Computed densities of states near the Fermi level for crystals that contain boron

This report covers 10 crystals that contain boron. Their densities of states near the Fermi level were obtained from PBEsol calculations carried out in GPAW 26.7.0 and are given in the following table. The mean atomic mass listed in the table is not a result of the calculations but follows directly from the chemical formula.

```
crystal            mean atomic mass (u)  DOS within 0.2 eV of the Fermi level (states/eV per atom)
AlWB3 (Cm)                        48.65                                                        0.1
B3SbN2 (P3m1)                     30.37                                                        0.2
B2SbN (R3m)                       39.35                                                        0.2
Al2GaBSb3N (Amm2)                 64.22                                                        0.2
Hf2AlB2 (Cmmm)                    81.12                                                        0.3
FePt3B4 (Cm)                      85.54                                                        0.3
NbGe2B (R3m)                      62.24                                                        0.3
GaBSbAs (P3m1)                    69.30                                                        0.4
VFeB (P-62m)                      39.20                                                        0.8
MnFeB (Ima2)                      40.53                                                        1.1
```

The density of states near the Fermi level ranges from 0.1 states/eV per atom for AlWB3 to 1.1 states/eV per atom for MnFeB. A comparison of density of states near the Fermi level and mean atomic mass across the table reveals no clear trend. A distinction can be drawn between the 3 crystals that contain iron, with a mean density of states near the Fermi level of 0.7 states/eV per atom, and the rest, with 0.2 states/eV per atom.